Crystals of space group I4/mmm that contain silicon, calculated minimum optical phonon frequency and density of states near the Fermi level

The following table gives minimum optical phonon frequency and density of states near the Fermi level for 17 crystals of space group I4/mmm that contain silicon. These are calculated values, obtained with Quantum ESPRESSO 7.5 at the PBEsol level.

```
crystal,min. optical phonon at Γ (cm⁻¹),DOS within 0.2 eV of the Fermi level (states/eV per atom)
SrCd2Si2,39.9,0.30
CaAu2Si2,56.2,0.28
ZrPd2Si2,74.3,0.53
BaZn2Si2,74.6,0.19
SrAg2Si2,91.5,0.29
BaMg2Si2,112.2,0.31
LaIr2Si2,115.0,0.39
LaRh2Si2,125.1,0.52
YRh2Si2,138.0,0.43
Pt2Si,138.7,0.25
YNi2Si2,139.9,0.62
HfNi2Si2,140.3,0.52
ScCu2Si2,141.2,0.23
YRu2Si2,142.7,0.51
ZrNi2Si2,171.4,0.59
Ni2Si,219.9,0.41
WSi2,263.6,0.08
```

The minimum optical phonon frequency and the density of states near the Fermi level do not appear to be related in any consistent way here. Pt2Si and YNi2Si2 have nearly the same minimum optical phonon frequency (138.7 cm⁻¹ and 139.9 cm⁻¹) but clearly different densities of states near the Fermi level (0.25 states/eV per atom and 0.62 states/eV per atom).